Summary of bulk modulus, volume per atom and shear modulus in crystals of four elements

PET-OMat-S calculations in UPET give the bulk modulus, volume per atom and shear modulus shown below for 18 crystals of four elements. The column of mean atomic mass needs no calculation, since the formula fixes it.

```json
[
  {"crystal": "Ga2In2Sb3As (R3m)", "bulk modulus (GPa)": 42, "volume per atom (Å³)": 31.54, "mean atomic mass (u)": 101, "shear modulus (GPa)": 22.91},
  {"crystal": "CoAgPdSn (Pm)", "bulk modulus (GPa)": 106, "volume per atom (Å³)": 16.38, "mean atomic mass (u)": 98, "shear modulus (GPa)": 24.72},
  {"crystal": "Zn3Ni3AuPt (P-4m2)", "bulk modulus (GPa)": 156, "volume per atom (Å³)": 13.35, "mean atomic mass (u)": 96, "shear modulus (GPa)": 48.13},
  {"crystal": "Fe3Cu4Pd3Pt2 (P2/m)", "bulk modulus (GPa)": 155, "volume per atom (Å³)": 13.64, "mean atomic mass (u)": 94, "shear modulus (GPa)": 54.92},
  {"crystal": "Mg3SnPb2Se6 (C2/m)", "bulk modulus (GPa)": 54, "volume per atom (Å³)": 25.10, "mean atomic mass (u)": 90, "shear modulus (GPa)": 27.54},
  {"crystal": "FeNi4Pd2Pt (Pmm2)", "bulk modulus (GPa)": 186, "volume per atom (Å³)": 12.75, "mean atomic mass (u)": 87, "shear modulus (GPa)": 77.37},
  {"crystal": "AlGaSbAs (Pm)", "bulk modulus (GPa)": 53, "volume per atom (Å³)": 26.87, "mean atomic mass (u)": 73, "shear modulus (GPa)": 32.02},
  {"crystal": "GdCoAgB2 (I-4m2)", "bulk modulus (GPa)": 145, "volume per atom (Å³)": 13.02, "mean atomic mass (u)": 69, "shear modulus (GPa)": 65.39},
  {"crystal": "Hf2Nb2VN5 (I4/mmm)", "bulk modulus (GPa)": 267, "volume per atom (Å³)": 10.96, "mean atomic mass (u)": 66, "shear modulus (GPa)": 124.39},
  {"crystal": "Zr2NbWC4 (C2/m)", "bulk modulus (GPa)": 264, "volume per atom (Å³)": 11.85, "mean atomic mass (u)": 63, "shear modulus (GPa)": 173.90},
  {"crystal": "ZrV2MoSi4 (Pmm2)", "bulk modulus (GPa)": 149, "volume per atom (Å³)": 15.01, "mean atomic mass (u)": 50, "shear modulus (GPa)": 51.02},
  {"crystal": "Mg4TeSeS2 (P-4m2)", "bulk modulus (GPa)": 45, "volume per atom (Å³)": 26.59, "mean atomic mass (u)": 46, "shear modulus (GPa)": 14.31},
  {"crystal": "CoNiMo2Si8 (P2/m)", "bulk modulus (GPa)": 156, "volume per atom (Å³)": 14.42, "mean atomic mass (u)": 45, "shear modulus (GPa)": 69.34},
  {"crystal": "Ti2WSiC4 (P3m1)", "bulk modulus (GPa)": 180, "volume per atom (Å³)": 12.54, "mean atomic mass (u)": 44, "shear modulus (GPa)": 60.64},
  {"crystal": "V2MnAuO7 (C2)", "bulk modulus (GPa)": 66, "volume per atom (Å³)": 13.67, "mean atomic mass (u)": 42, "shear modulus (GPa)": 33.59},
  {"crystal": "Mg6Zn2GaN (P4/mmm)", "bulk modulus (GPa)": 41, "volume per atom (Å³)": 20.76, "mean atomic mass (u)": 36, "shear modulus (GPa)": 15.60},
  {"crystal": "NaNbSO2 (P4/mmm)", "bulk modulus (GPa)": 129, "volume per atom (Å³)": 15.90, "mean atomic mass (u)": 36, "shear modulus (GPa)": 74.42},
  {"crystal": "Li2CrCoO4 (C2/m)", "bulk modulus (GPa)": 129, "volume per atom (Å³)": 8.67, "mean atomic mass (u)": 24, "shear modulus (GPa)": 69.23}
]
```

Of all entries, Hf2Nb2VN5 has the highest bulk modulus, at 267 GPa, and Mg6Zn2GaN the lowest, at 41 GPa. Broadly, a crystal with a higher bulk modulus also has a higher shear modulus. This does not hold for Zn3Ni3AuPt and NaNbSO2. Although Zn3Ni3AuPt has the higher bulk modulus (156 GPa against 129 GPa), its shear modulus of 48.13 GPa is lower than the 74.42 GPa of NaNbSO2.